### Computed volume per atom, maximum atomic spin moment and formation energy for crystals of space group Cmcm

In this section I turn to 12 crystals of space group Cmcm. Their volume per atom, maximum atomic spin moment and formation energy, as listed below, come from calculations with PBE that I carried out in VASP 6.6.1. The mean atomic mass in the table is not a result of the calculations. It follows directly from the chemical formula. Measured volumes are usually slightly smaller than those obtained with PBE, so the densities given here are likely slightly too low. Calculations of this kind do not show whether all of these crystals can be made, and some of them exist only on paper.

```
crystal     mean atomic mass (u)  volume per atom (Å³)  max. spin moment of an atom (μB)  formation energy (eV/atom)
Co3AsC                     52.75                 10.48                               0.0                       0.005
Ca2Ni4Ag3                  70.95                 17.85                               0.2                      -0.010
V2CrSbC                    57.53                 13.53                               1.5                      -0.190
YCr6SiGe5                  60.93                 14.25                               0.0                      -0.226
Zr9Mn4P                    76.55                 18.74                               1.8                      -0.253
Fe2PtB2                    65.68                  9.89                               2.2                      -0.268
YGa2Fe6Ge4                 65.69                 14.02                               1.7                      -0.270
La3VIn4                   115.87                 28.85                               2.7                      -0.271
LuAl10Fe2                  42.81                 15.46                               0.0                      -0.340
Lu3V2Si3                   88.88                 18.82                               0.2                      -0.590
YMnAs                      72.92                 19.88                               3.2                      -0.627
LaTi2NbO7                  39.96                 12.58                               0.6                      -2.925
```

- I find that mean atomic mass and volume per atom tend to rise together: where the mean atomic mass is higher, the volume per atom is usually larger as well.
- A counterexample: Fe2PtB2 (mean atomic mass 65.68 u, volume per atom 9.89 Å³) and LuAl10Fe2 (mean atomic mass 42.81 u, volume per atom 15.46 Å³). The mean atomic mass of Fe2PtB2 is higher, yet its volume per atom is smaller.
- The 3 crystals that contain vanadium have a mean volume per atom of 20.40 Å³, the others one of 14.79 Å³.